For 11 point defects in crystals that contain molybdenum, the maximum gap near the Fermi level and distance to the site's neighbours listed in the table are results of calculations carried out with VASP at the r2SCAN+D3(BJ) level.

<table>
<tr><th>crystal</th><th>crystal structure</th><th>defect</th><th>max. gap near the Fermi level (eV)</th><th>mean distance to neighbours (Å)</th></tr>
<tr><td>Mo2TeSeS2</td><td>P3m1</td><td>Cl-doped, cell of 24 atoms</td><td>0.3</td><td>2.531</td></tr>
<tr><td>W3MoSe4S4</td><td>Pm</td><td>P-doped, cell of 24 atoms</td><td>0.4</td><td>2.404</td></tr>
<tr><td>WMoSe2S2</td><td>P-6m2</td><td>P-doped, cell of 24 atoms</td><td>0.5</td><td>2.419</td></tr>
<tr><td>WMo3S8</td><td>Pmm2</td><td>As-doped, cell of 24 atoms</td><td>0.6</td><td>2.518</td></tr>
<tr><td>Mo2TeSe3</td><td>P3m1</td><td>12.5% Ta</td><td>0.6</td><td>2.567</td></tr>
<tr><td>MoTeSe</td><td>R3m</td><td>P-doped, cell of 48 atoms</td><td>0.7</td><td>2.411</td></tr>
<tr><td>W3MoS8</td><td>Pmm2</td><td>6.25% P</td><td>0.7</td><td>2.407</td></tr>
<tr><td>MoSeS</td><td>P-6m2</td><td>Cl-doped, cell of 24 atoms</td><td>0.8</td><td>2.488</td></tr>
<tr><td>WMoSeS3</td><td>P3m1</td><td>Ta-doped, cell of 24 atoms</td><td>0.8</td><td>2.436</td></tr>
<tr><td>Mo4Se5S3</td><td>Cm</td><td>W-doped, cell of 24 atoms</td><td>1.0</td><td>2.499</td></tr>
<tr><td>WMoS4</td><td>Cm</td><td>Se-doped, cell of 36 atoms</td><td>1.0</td><td>2.525</td></tr>
</table>

Within this table, the distance to the site's neighbours and the maximum gap near the Fermi level show no clear relation to each other. With almost matching distances to the site's neighbours of 2.531 Å and 2.525 Å, Cl-doped Mo2TeSeS2 and Se-doped WMoS4 nonetheless differ distinctly in maximum gap near the Fermi level (0.3 eV versus 1.0 eV).